## Crystals that contain aluminium: calculated band gap and mean nearest-neighbour distance

Using VASP 6.6.1 with PBEsol+SOC, we computed the band gap and mean nearest-neighbour distance of 12 crystals that contain aluminium, and the table reports the results.

<table>
<tr><th>crystal</th><th>band gap (eV)</th><th>mean nearest-neighbour distance (Å)</th></tr>
<tr><td>LaAl2 (cubic Laves)</td><td>0.000</td><td>3.01</td></tr>
<tr><td>YAl2 (cubic Laves)</td><td>0.000</td><td>2.92</td></tr>
<tr><td>LuAl2 (cubic Laves)</td><td>0.000</td><td>2.87</td></tr>
<tr><td>ScAl2 (cubic Laves)</td><td>0.000</td><td>2.82</td></tr>
<tr><td>TaAl3 (I4/mmm)</td><td>0.000</td><td>2.71</td></tr>
<tr><td>VAl3 (I4/mmm)</td><td>0.000</td><td>2.64</td></tr>
<tr><td>Al2SbAs (P-4m2)</td><td>0.443</td><td>2.53</td></tr>
<tr><td>AlAs (zinc blende)</td><td>1.241</td><td>2.46</td></tr>
<tr><td>Ga3AlAs4 (P-43m)</td><td>0.643</td><td>2.45</td></tr>
<tr><td>AlGa3P4 (P-43m)</td><td>1.448</td><td>2.36</td></tr>
<tr><td>AlBSbP (P3m1)</td><td>0.475</td><td>2.15</td></tr>
<tr><td>AlAgO2 (P6_3/mmc)</td><td>1.563</td><td>1.96</td></tr>
</table>

The band gap and the mean nearest-neighbour distance broadly move in opposite directions: a larger band gap usually goes with a smaller mean nearest-neighbour distance. Compared with AlBSbP, AlAs has a larger band gap (1.241 eV versus 0.475 eV) but a mean nearest-neighbour distance that is larger (2.46 Å versus 2.15 Å), contrary to the general tendency. The mean nearest-neighbour distance rises steadily through the series ScAl2 2.82 Å, YAl2 2.92 Å, LaAl2 3.01 Å, in which one element moves down its group.